### Net spin moment per atom and mean nearest-neighbour distance of crystals of four elements

The net spin moment per atom and mean nearest-neighbour distance given here for 12 crystals of four elements are results of PBEsol calculations carried out with the unnamed code.

```
crystal      structure  net moment per atom (μB)  mean nearest-neighbour distance (Å)
Y2V2AlSb          Amm2                      0.54                                 2.77
HfVSn2S8          C2/m                      0.08                                 2.45
Zn3CrAs2Cl2       Cmm2                      0.50                                 2.43
MnCoSeS            R3m                      0.26                                 2.35
FeCu3Se2S2        Cmm2                      0.38                                 2.25
Mg14FeCuO16     P4/mmm                      0.14                                 2.08
BaSrMn2O6        Fm-3m                      0.60                                 2.08
MgCd3Co2O6        P31m                      0.51                                 1.99
LuScFe4O8         C2/m                      1.29                                 1.99
TiNb2VO8          Cmm2                      0.24                                 1.97
Cu2GeSnO6           R3                      0.20                                 1.95
VNiBiO6             Cc                      0.22                                 1.81
```

The net spin moment per atom and the mean nearest-neighbour distance do not appear to be related in any clear way here. The net spin moment per atom ranges from 0.08 μB for HfVSn2S8 to 1.29 μB for LuScFe4O8.